The table below lists 11 point defects in crystals that contain silicon with their density of states near the Fermi level and outward shift of the neighbours, all calculated with r2SCAN in the unnamed code.

| crystal | crystal structure | defect | DOS within 0.4 eV of the Fermi level (states/eV per atom) | mean outward shift of neighbours (Å) |
|---|---|---|---|---|
| Si2Ge3C | P3m1 | Ge-on-C antisite, cell of 54 atoms | 0.090 | 0.3 |
| WMoSi2Ge2 | Amm2 | Ge-on-Si antisite (next to 3 Ge, 3 Mo, 2 Si and 2 W), cell of 36 atoms | 0.150 | 0.0 |
| ThLaPt4Si4 | Cmmm | Pt-on-Si antisite (site 2 of 2), cell of 30 atoms | 0.496 | 0.2 |
| TiSi2 | Cmcm | Ti vacancy, cell of 29 atoms | 0.265 | −0.1 |
| Si4Ge5Sn | R3m | Ge vacancy (site 2 of 5), cell of 29 atoms | 0.186 | −0.6 |
| VSiC2 | P3m1 | C vacancy (site 4 of 6), cell of 47 atoms | 0.391 | −0.2 |
| ThOsSi3 | I4mm | Si vacancy (5-fold site), cell of 24 atoms | 0.310 | 0.2 |
| SiGe2Sn | P3m1 | Si-on-Ge antisite (site 4 of 4), cell of 32 atoms | 0.158 | 0.0 |
| BaPtSi3 | I4mm | Pt-on-Si antisite (5-fold site), cell of 25 atoms | 0.301 | 0.1 |
| Si3Ge3SnC | Pmm2 | Ge-on-Sn antisite, cell of 32 atoms | 0.104 | −0.1 |
| Ti3PtSi4 | Pm | Pt vacancy, cell of 31 atoms | 0.546 | −0.2 |

The highest density of states near the Fermi level in the table belongs to the Pt vacancy in Ti3PtSi4 (0.546 states/eV per atom), and the lowest to the Ge-on-C antisite in Si2Ge3C (0.090 states/eV per atom). In this table there is no clear relation between the density of states near the Fermi level and the outward shift of the neighbours. If we take only the 5 crystals that contain germanium, the mean density of states near the Fermi level is 0.138 states/eV per atom. For the rest it is 0.385 states/eV per atom.